### A survey of interlayer binding energy, mean nearest-neighbour distance, band gap and layer spacing in sheets that contain selenium

Listed below are 6 sheets that contain selenium together with their interlayer binding energy, mean nearest-neighbour distance, band gap and layer spacing, as calculated with LDA in Quantum ESPRESSO.

| crystal | form | binding energy of the two layers (J/m²) | mean nearest-neighbour distance (Å) | band gap (eV) | layer spacing (Å) |
|---|---|---|---|---|---|
| MoSe2 | turned 180°, Se over a hollow | 0.169 | 2.502 | 1.228 | 6.48 |
| PtSe2 | turned 180°, Se over Se | 0.086 | 2.483 | 0.885 | 6.28 |
| MoTeSe | turned 180°, Se over Te | 0.098 | 2.574 | 0.738 | 7.35 |
| SnSe2 | parallel, Se over Sn | 0.161 | 2.692 | 0.329 | 6.12 |
| ZrSeS | parallel, S over Zr | 0.163 | 2.571 | 0.286 | 6.00 |
| NbSe2 | turned 180°, Se over a hollow | 0.354 | 2.569 | 0.000 | 6.05 |

The layer spacing and the band gap broadly go together: where the layer spacing is larger, the band gap is usually larger as well. One exception is MoTeSe: its layer spacing of 7.35 Å is larger than that of MoSe2 (6.48 Å), but its band gap, 0.738 eV, is smaller than the 1.228 eV of MoSe2. The band gap spans a range from 0.000 eV for NbSe2 to 1.228 eV for MoSe2.